# Computed Debye temperature and lattice parameter c for a set of crystals with the wurtzite structure

Using VASP at the PBEsol level, we calculated the Debye temperature and lattice parameter c of 13 crystals with the wurtzite structure. The results are tabulated below.

| crystal | elastic Debye temperature (K) | c (Å) |
|---|---|---|
| AgBr | 94.3 | 7.032 |
| CdTe | 158.8 | 7.520 |
| LiBr | 164.8 | 6.615 |
| MgTe | 178.7 | 7.414 |
| CdSe | 178.8 | 7.030 |
| CuBr | 184.2 | 6.499 |
| ZnTe | 222.8 | 7.046 |
| AlSb | 277.3 | 7.161 |
| GaAs | 331.6 | 6.577 |
| NbN | 386.7 | 5.970 |
| GaP | 431.5 | 6.315 |
| GaN | 618.9 | 5.184 |
| AlN | 917.4 | 4.984 |

In terms of Debye temperature, the extremes are AlN (917.4 K) and AgBr (94.3 K). There is a broad tendency for a higher Debye temperature to go with a smaller lattice parameter c. For AlSb and LiBr the pattern is reversed: AlSb has the higher Debye temperature (277.3 K vs 164.8 K) but the larger lattice parameter c (7.161 Å vs 6.615 Å). A steady fall in the Debye temperature is seen when a single element is taken down its group: GaN 618.9 K, GaP 431.5 K, GaAs 331.6 K.